## Maximum zone-centre phonon frequency without LO shift, lattice parameter a, minimum optical phonon frequency and Fermi velocity across crystals of the NiAs type

What follows are the calculated maximum zone-centre phonon frequency without LO shift, lattice parameter a, minimum optical phonon frequency and Fermi velocity of 6 crystals of the NiAs type. The method was PBE, and the program was GPAW 26.7.0.

| crystal | max. phonon at Γ, no LO shift (cm⁻¹) | a (Å) | min. optical phonon at Γ (cm⁻¹) | mean Fermi velocity (×10⁵ m/s) |
|---|---|---|---|---|
| TaP | 415 | 3.30 | 143.5 | 3.714 |
| PtPb | 154 | 4.37 | 67.3 | 7.543 |
| PdSb | 187 | 4.14 | 80.0 | 7.563 |
| FeTe | 189 | 4.11 | 110.8 | 2.770 |
| SnPb | 97 | 4.58 | 49.0 | 9.600 |
| SnSe | 142 | 4.17 | −68.8 | 5.883 |

SnPb has the largest lattice parameter a in the table. The smallest belongs to TaP. The lattice parameter a and the maximum zone-centre phonon frequency without LO shift mostly pull in opposite directions. A larger lattice parameter a usually comes with a lower maximum zone-centre phonon frequency without LO shift. Compare PtPb with SnSe. The lattice parameter a is 4.37 Å for PtPb and 4.17 Å for SnSe. The maximum zone-centre phonon frequency without LO shift is 154 cm⁻¹ for PtPb and 142 cm⁻¹ for SnSe. So PtPb has the larger lattice parameter a but the higher maximum zone-centre phonon frequency without LO shift.

A negative entry in this table should not be read literally. It marks an imaginary phonon frequency. Such a frequency tells us that the crystal is not stable in this form.